## Sheets that contain bismuth: calculated energy above the bulk, minimum direct gap, electron affinity and mean nearest-neighbour distance

The table below gives the energy above the bulk, minimum direct gap, electron affinity and mean nearest-neighbour distance for 10 sheets that contain bismuth. All values were obtained from PBE+D3(BJ) calculations carried out in VASP.

| crystal | form | energy above the bulk (J/m²) | minimum direct gap (eV) | electron affinity (eV) | mean nearest-neighbour distance (Å) |
|---|---|---|---|---|---|
| Ta2GaBiSe8 | 2 layers | 0.379 | 0.83 | 4.8 | 2.4920 |
| YBiI6 | single layer | 0.202 | 3.09 | 3.4 | 3.0355 |
| LaBiS2O | 2 layers | 0.696 | 0.66 | 4.5 | 2.5153 |
| Bi2Sb4Te6Se3 | single layer | 0.431 | 1.03 | 4.3 | 2.9859 |
| Bi2Te3 | 3 layers | 0.460 | 0.46 | 4.5 | 3.0998 |
| BiSbBr6 | single layer | 0.180 | 2.68 | 4.2 | 2.8383 |
| LiBiCl4 | 2 layers | 0.187 | 3.13 | 4.6 | 2.6310 |
| SrBi2O4 | 2 layers | 0.461 | 2.62 | 2.1 | 2.1497 |
| Bi4Te4SeS | 2 layers | 0.431 | 0.60 | 4.6 | 3.0292 |
| NaBiCl4 | 2 layers | 0.183 | 2.93 | 4.7 | 2.7276 |

No systematic correlation between the minimum direct gap and the mean nearest-neighbour distance is apparent in these data.